**Results for films with (110) faces: band gap, mean nearest-neighbour distance, work function and surface energy**

The table below lists the band gap, mean nearest-neighbour distance, work function and surface energy of 12 films with (110) faces, all of which were calculated with r2SCAN+rVV10 in the unnamed code.

| crystal | crystal structure | film | band gap (eV) | mean nearest-neighbour distance (Å) | work function (eV) | surface energy (J/m²) |
|---|---|---|---|---|---|---|
| HfO2(110) | P4_2/mnm | 3.5 Å | 0.00 | 2.041 | 5.952 | 2.5 |
| PbSe(110) | rock salt | 6.6 Å | 0.00 | 2.999 | 4.402 | 0.7 |
| NiSi(110) | Pnma | 5.6 Å | 0.00 | 2.174 | 4.729 | 2.3 |
| Cu(110) | fcc | 7.5 Å | 0.00 | 2.456 | 4.564 | 2.1 |
| HfNiGe(110) | half-Heusler | 10.2 Å | 0.00 | 2.451 | 4.239 | 2.6 |
| HfTiSi2Ge2(110) | F222 | 10.7 Å | 0.00 | 2.554 | 4.129 | 2.2 |
| TiNiGe(110) | half-Heusler | 5.9 Å | 0.00 | 2.367 | 4.344 | 2.6 |
| ScAl2GaP4(110) | P4/mmm | 12.9 Å | 0.00 | 2.492 | 4.661 | 0.8 |
| NiCu2(110) | fluorite | 11.3 Å | 0.00 | 2.323 | 4.822 | 1.7 |
| TiFe2Si(110) | Heusler | 8.0 Å | 0.00 | 2.392 | 4.444 | 3.3 |
| MgSc(110) | CsCl type | 10.1 Å | 0.00 | 3.097 | 3.877 | 1.3 |
| BeNi(110) | CsCl type | 7.3 Å | 0.00 | 2.214 | 5.239 | 2.8 |

The mean nearest-neighbour distance ranges from 2.041 Å for HfO2(110) up to 3.097 Å for MgSc(110). On the whole, crystals with a larger mean nearest-neighbour distance tend to have a smaller work function, although the trend is not without exceptions. This tendency does not hold everywhere. ScAl2GaP4(110) has a larger mean nearest-neighbour distance than TiNiGe(110) (2.492 Å against 2.367 Å), yet its work function of 4.661 eV is larger than the 4.344 eV of TiNiGe(110).